**Outward shift of the neighbours, maximum shift of a host atom and density of states near the Fermi level of yttrium vacancies**

The outward shift of the neighbours, maximum shift of a host atom and density of states near the Fermi level of 15 yttrium vacancies in this table come from r2SCAN calculations in the unnamed code.

```
crystal,crystal structure,defect,mean outward shift of neighbours (Å),max. shift of a host atom (Å),DOS within 0.4 eV of the Fermi level (states/eV per atom)
Th3Y,Cu3Au type,"Y vacancy, cell of 31 atoms",-0.07,0.075,1.5
YIn3,Cu3Au type,"Y vacancy, cell of 31 atoms",-0.11,0.105,0.4
Y2Al4FeGe2,I4/mmm,"Y vacancy, cell of 35 atoms",-0.05,0.112,0.4
YSc4N5,I4/mmm,"Y vacancy, cell of 49 atoms",0.12,0.132,0.2
Y2Sc3N5,R-3m,"Y vacancy, cell of 39 atoms",0.14,0.151,0.3
YGa5Co,P4/mmm,"Y vacancy, cell of 27 atoms",-0.15,0.191,0.3
YRh,CsCl type,"Y vacancy, cell of 31 atoms",0.09,0.191,0.4
YCu,CsCl type,"Y vacancy, cell of 31 atoms",0.19,0.219,0.7
Y3ScCu4,Im-3m,"Y vacancy, cell of 31 atoms",0.14,0.231,0.7
Y8C3N,R-3m,"Y vacancy (next to 2 C and 1 N), cell of 23 atoms",0.21,0.234,0.7
LaYNi2C4,Pmm2,"Y vacancy, cell of 31 atoms",0.15,0.258,0.3
Y2BiO2,I4/mmm,"Y vacancy, cell of 24 atoms",0.11,0.336,0.2
Y4Sn3,I-43d,"Y vacancy, cell of 27 atoms",-0.06,0.341,0.5
YMg,P-6m2,"Y vacancy (next to 3 Mg and 9 Y), cell of 23 atoms",-0.02,1.034,0.9
Y3Au4,R-3,"Y vacancy, cell of 27 atoms",-0.13,1.369,0.7
```

The outward shift of the neighbours is largest for the Y vacancy in Y8C3N, at 0.21 Å, and smallest for the Y vacancy in YGa5Co, at -0.15 Å. In this table the outward shift of the neighbours and the maximum shift of a host atom show no clear relation. Mean outward shift of the neighbours: 0.16 Å for the 3 crystals that contain nitrogen, 0.01 Å for the rest.